Crystals that contain arsenic: computed volume per atom, minimum direct gap and formation energy

For 10 crystals that contain arsenic, volume per atom, minimum direct gap and formation energy were calculated with PBEsol in VASP. The table sums up what came out. The mean atomic mass in the table is not a calculated result. It follows directly from the formula. One caveat: not all of these crystals are known to be makeable, and calculations of this kind do not settle that. Some are paper-only.

| crystal | volume per atom (Å³) | minimum direct gap (eV) | mean atomic mass (u) | formation energy (eV/atom) |
|---|---|---|---|---|
| Al5GaSb3As3 (Pm) | 25.9 | 0.51 | 66 | −0.2285 |
| Al3Ga2Sb2As3 (Cm) | 25.1 | 0.92 | 69 | −0.2671 |
| AlGa4SbAs4 (I-4m2) | 23.9 | 0.34 | 73 | −0.2775 |
| Ga5AsP3N (Imm2) | 18.5 | 0.46 | 53 | −0.2923 |
| Al3Ga2As4N (I-4m2) | 19.5 | 0.40 | 53 | −0.4038 |
| Al3Ga2As4P (R3m) | 22.3 | 1.17 | 55 | −0.4086 |
| CaGa2As2 (P2_1/c) | 22.1 | 1.12 | 66 | −0.5581 |
| Cs4MgAs2Cl12 (R-3m) | 28.8 | 3.12 | 60 | −1.5485 |
| MgVAsO6 (Cm) | 12.4 | 2.23 | 27 | −2.0471 |
| Ca3AsPO8 (R3m) | 12.0 | 4.37 | 27 | −2.6450 |

Al5GaSb3As3 comes out on top for formation energy with −0.2285 eV/atom, while Ca3AsPO8 sits at the bottom with −2.6450 eV/atom. In most cases a higher formation energy goes along with a smaller minimum direct gap.

Al3Ga2Sb2As3 and Al3Ga2As4N are a case where it does not hold. Al3Ga2Sb2As3 has −0.2671 eV/atom for formation energy and Al3Ga2As4N has −0.4038 eV/atom, yet the minimum direct gap of Al3Ga2Sb2As3 is larger, at 0.92 eV against 0.40 eV. Averaged over the 7 crystals that contain gallium, the formation energy is −0.3480 eV/atom. The others average −2.0802 eV/atom.